### Comparing band gap and surface energy in films with (110) faces

Each row is one of 10 films with (110) faces, with its band gap and surface energy as calculated with r2SCAN in GPAW.

```
crystal,crystal structure,film,band gap (eV),surface energy (J/m²)
Ti2CuRu(110),P4/mmm,4.3 Å,0.000,2.0
Pd8Mo(110),I4/mmm,11.6 Å,0.000,1.6
HfNbC2(110),P4/mmm,9.1 Å,0.000,1.6
RuGe(110),CsCl type,12.7 Å,0.000,1.4
LiAg(110),CsCl type,6.7 Å,0.000,0.7
SnS2(110),I-42d,13.6 Å,1.899,0.6
CdGeAs2(110),I-42d,6.4 Å,0.680,0.6
V2Zn2O7(110),C2/m,5.0 Å,2.813,0.5
Na3Sb(110),Fm-3m,8.0 Å,0.379,0.5
KCl(110),rock salt,11.0 Å,5.119,0.3
```

Of all the crystals here, Ti2CuRu(110) gives the highest surface energy, 2.0 J/m², and KCl(110) the lowest surface energy, 0.3 J/m². As a rough rule in this table, a larger band gap goes along with a lower surface energy, with some exceptions. Not every pair fits. With 1.899 eV, SnS2(110) has a larger band gap than Na3Sb(110) (0.379 eV), and still its surface energy of 0.6 J/m² is higher than that of Na3Sb(110), 0.5 J/m².